For 7 films that contain carbon, the mean nearest-neighbour distance, density of states near the Fermi level and surface energy were calculated with r2SCAN+SOC in the unnamed code and are given below.

```
crystal        crystal structure    film  mean nearest-neighbour distance (Å)  DOS within 0.2 eV of the Fermi level (states/eV per atom)  surface energy (J/m²)
TaVC2(110)                P4/mmm   6.5 Å                               2.0897                                                        0.6                  1.549
Ta4NbC4(001)                I4/m   4.4 Å                               2.1483                                                        0.5                  2.101
HfTa2C3(001)              I4/mmm  20.2 Å                               2.2007                                                        0.3                  1.751
Hf2TiCN2(001)             I4/mmm  20.6 Å                               2.1892                                                        0.3                  1.152
Si6GeC(11-20)                R3m   7.4 Å                               2.1621                                                        0.2                  1.360
ZrHfC2(110)               P4/mmm   9.4 Å                               2.2801                                                        0.1                  1.818
HfC(001)               rock salt  11.6 Å                               2.2737                                                        0.1                  1.878
```

The 3 crystals that contain tantalum have a mean density of states near the Fermi level of 0.5 states/eV per atom. For the others, the mean is 0.2 states/eV per atom. A higher density of states near the Fermi level mostly goes with a smaller mean nearest-neighbour distance. The trend does not hold for HfTa2C3(001) compared with Si6GeC(11-20). With a density of states near the Fermi level of 0.3 states/eV per atom against 0.2 states/eV per atom, HfTa2C3(001) still has the larger mean nearest-neighbour distance, 2.2007 Å against 2.1621 Å.